Germanium vacancies, maximum atomic spin moment and defect formation energy

Here are maximum atomic spin moment and defect formation energy for 6 germanium vacancies. All values come from LDA calculations run in VASP 6.6.1.

| crystal | crystal structure | defect | max. spin moment of an atom (μB) | defect formation energy (eV) |
|---|---|---|---|---|
| Mg2TiGeO6 | R3 | Ge vacancy, cell of 39 atoms | 0.5 | 11.55 |
| GeO2 | P3_221 | Ge vacancy, cell of 26 atoms | 0.8 | 12.61 |
| Ge3N4 | I-43d | Ge vacancy, cell of 27 atoms | 0.4 | 8.80 |
| GePbO4 | Pmn2_1 | Ge vacancy, cell of 23 atoms | 0.7 | 11.82 |
| Si2Ge | P3m1 | Ge vacancy (next to 4 Ge), cell of 35 atoms | 0.0 | 2.23 |
| GeSnO4 | Cmmm | Ge vacancy, cell of 23 atoms | 0.5 | 12.41 |

Of all crystals in the table, the Ge vacancy in GeO2 has the largest maximum atomic spin moment (0.8 μB) and the Ge vacancy in Si2Ge the smallest maximum atomic spin moment (0.0 μB). Defect formation energy and maximum atomic spin moment tend to go up together here: where the defect formation energy is higher, the maximum atomic spin moment is mostly larger as well. The Ge vacancy in GeSnO4 and the Ge vacancy in GePbO4 don't fit this. The defect formation energy of the Ge vacancy in GeSnO4 is higher (12.41 eV vs. 11.82 eV), but its maximum atomic spin moment of 0.5 μB is smaller than the 0.7 μB of the Ge vacancy in GePbO4.